# Lattice parameter a and band gap for a set of crystals of space group P4/nmm that contain selenium

The lattice parameter a and band gap shown below were computed for 6 crystals of space group P4/nmm that contain selenium using LDA in Quantum ESPRESSO. The mean atomic mass listed in the table follows from the formula alone and was not computed.

```
crystal   a (Å)  mean atomic mass (u)  band gap (eV)
CoSe     3.5168                  69.0            0.0
TiNbSe   3.3003                  73.2            0.0
HfGeSe   3.6433                 110.0            0.0
BaCuSeF  4.1246                  74.7            1.3
ZnSe     3.9839                  72.2            1.5
RbLiSe   4.4772                  57.1            2.4
```

A larger band gap generally goes along with a larger lattice parameter a in this set. An example of an exception is provided by ZnSe and BaCuSeF. The band gap is larger for ZnSe (1.5 eV) than for BaCuSeF (1.3 eV), but the lattice parameter a is smaller for ZnSe, at 3.9839 Å against 4.1246 Å.